### Calculated net spin moments per atom of crystals of space group P3m1

I used SIESTA 5.4.2 with LDA to calculate the net spin moments per atom of 8 crystals of space group P3m1. The table collects the results. All calculations start from structures that I relaxed earlier with PBE+D3(BJ). I did not calculate the mean atomic mass. It follows directly from the formula of each crystal.

| crystal | mean atomic mass (u) | net moment per atom (μB) |
|---|---|---|
| V2SeS3 | 46.17 | 0.18 |
| VSnS4 | 49.65 | 0.17 |
| VMoSe2S2 | 61.49 | 0.11 |
| VSnSe4 | 80.92 | 0.18 |
| V2Pt3Se9S | 95.33 | 0.16 |
| TiPt3Se7S | 101.50 | 0.00 |
| Hf3V2Te2Se8 | 101.62 | 0.15 |
| VSnTe4 | 113.34 | 0.25 |

In these data the net spin moment per atom shows no clear dependence on the mean atomic mass. A similar mean atomic mass does not mean a similar net spin moment per atom here: TiPt3Se7S (101.50 u) and Hf3V2Te2Se8 (101.62 u) have a net spin moment per atom of 0.00 μB and 0.15 μB. Down the group, each replacement raises the net spin moment per atom: VSnS4 0.17 μB, VSnSe4 0.18 μB, VSnTe4 0.25 μB.